Calculations with PBE, run in CP2K, provide the lattice parameter b, lattice parameter a, density and density of states near the Fermi level of the 10 crystals of space group Pmmm that contain silicon listed below.

| crystal | b (Å) | a (Å) | density (g/cm³) | DOS within 0.2 eV of the Fermi level (states/eV per atom) |
|---|---|---|---|---|
| TiNbSiGe | 4.6801 | 3.6236 | 6.2 | 0.56 |
| Zr2TiTaSi4 | 4.6588 | 3.7605 | 6.5 | 0.52 |
| ZrHfTi2Si4 | 4.4767 | 3.7803 | 6.1 | 0.54 |
| TaNbV2Si4 | 4.4756 | 3.4371 | 7.0 | 0.63 |
| Ti3WSi4 | 4.4412 | 3.5152 | 6.2 | 0.56 |
| Cu3Pt3Si2 | 3.9832 | 3.8063 | 12.7 | 0.48 |
| HfVSi2 | 3.8257 | 3.6120 | 7.8 | 0.71 |
| Ni3Pt3Si2 | 3.8006 | 3.7789 | 13.1 | 0.45 |
| Ti2SiGe | 3.7747 | 3.6734 | 5.3 | 0.60 |
| TiTaSi2 | 3.7606 | 3.5863 | 7.8 | 0.55 |

Among the crystals in the table, HfVSi2 has the highest density of states near the Fermi level, at 0.71 states/eV per atom, while Ni3Pt3Si2 has the lowest, at 0.45 states/eV per atom. A larger lattice parameter a is usually accompanied by a lower density of states near the Fermi level in this table. Not every pair follows the trend. Ti2SiGe, whose lattice parameter a is larger than that of TiTaSi2 (3.6734 Å versus 3.5863 Å), has a density of states near the Fermi level of 0.60 states/eV per atom, which is higher than the 0.55 states/eV per atom found for TiTaSi2. For TiNbSiGe the lattice parameter a is 3.6236 Å and for HfVSi2 it is 3.6120 Å, nearly the same value, but the density of states near the Fermi level is 0.56 states/eV per atom for the former and 0.71 states/eV per atom for the latter.